The table below lists band gaps for 10 crystals of space group R3m, calculated with r2SCAN+D3(BJ) in VASP 6.6.1. Structures were not relaxed at this level but taken from a PBE relaxation. The mean atomic mass is not a calculated result. It follows directly from the formula.

```
crystal    band gap (eV)  mean atomic mass (u)
Cd6HgTe7            0.60                 126.3
Ga3In4Sb7           0.00                 108.6
AlGaBiSb            0.00                 106.9
InBSb2              0.00                  92.3
Ga3In4As7           0.00                  85.2
Ga5As4P             0.81                  67.9
Al3BSb3As           0.00                  66.5
SiPbC2              0.76                  64.8
Ga3In4P7            0.91                  63.2
KLiICl              4.29                  52.1
```

There is an inverse tendency between band gap and mean atomic mass. Where the band gap is larger, the mean atomic mass is mostly lower. Cd6HgTe7 goes against this: its band gap is larger than that of InBSb2 (0.60 eV against 0.00 eV), yet its mean atomic mass is higher (126.3 u against 92.3 u). Mean band gap: 0.00 eV for the 4 crystals that contain antimony, 1.23 eV for the remaining ones.

Calculations of this kind don't show whether all of these crystals can be made. Some of them exist only on paper.